The table below lists the effective electron mass and minimum direct gap of 7 crystals of space group C2/m, all calculated with PBE+D3(BJ) in VASP 6.6.1.

| crystal | electron mass (mₑ) | minimum direct gap (eV) |
|---|---|---|
| GaInSe2 | 0.2 | 0.84 |
| ZnSnO3 | 0.2 | 1.53 |
| InBr3 | 0.4 | 2.50 |
| HfPt3S8 | 0.5 | 0.95 |
| LuAuCl4 | 0.6 | 1.82 |
| AgSO3F | 0.6 | 2.67 |
| ZrHfO4 | 1.2 | 4.30 |

The largest minimum direct gap belongs to ZrHfO4 (4.30 eV), the smallest to GaInSe2 (0.84 eV). Crystals with a larger effective electron mass mostly have a larger minimum direct gap as well, though not in every case. HfPt3S8 and ZnSnO3 go against this. HfPt3S8 has the larger effective electron mass of the two (0.5 mₑ against 0.2 mₑ), yet its minimum direct gap is smaller: 0.95 eV against 1.53 eV. The 3 crystals that contain oxygen have a mean minimum direct gap of 2.83 eV, the others one of 1.53 eV.